## Density and volume per atom in a set of crystals that contain aluminium

For 8 crystals that contain aluminium, the density and volume per atom were calculated with SevenNet-l3i5 using SevenNet. The results are collected in the following table.

```
crystal       structure  density (g/cm³)  volume per atom (Å³)
GaAl3As4             Cm            3.953                 23.65
Al2In2SbAsP2         Pm            4.241                 26.54
LaZn2Al2          P-3m1            4.770                 22.53
Ti3Cr3Al2C4       P-3m1            4.771                 11.65
Y2Sc6AlGaN10         P1            4.793                 11.85
ScAl2InN4          P2/m            5.432                 10.31
Sr2TaAlO6           R-3            6.547                 12.15
TiAl2Bi3O9       P4/mmm            8.508                 11.36
```

The data suggest an inverse link between density and volume per atom, in the sense that a smaller volume per atom is mostly found together with a higher density. The trend does not hold for all pairs. The density of Sr2TaAlO6 is higher than that of Ti3Cr3Al2C4 (6.547 g/cm³ against 4.771 g/cm³), but its volume per atom is larger (12.15 Å³ against 11.65 Å³). The higher density of Sr2TaAlO6, despite its larger volume per atom, is explained by its heavier atoms. Their mean mass is 47.92 u, compared with 33.47 u for Ti3Cr3Al2C4, and this more than offsets the difference in volume. Of all crystals listed, Al2In2SbAsP2 shows the largest volume per atom (26.54 Å³). At the other end of the range stands ScAl2InN4, with 10.31 Å³. A similar density does not imply a similar volume per atom. For LaZn2Al2 and Ti3Cr3Al2C4, the density is 4.770 g/cm³ and 4.771 g/cm³, respectively, while the volume per atom is 22.53 Å³ and 11.65 Å³.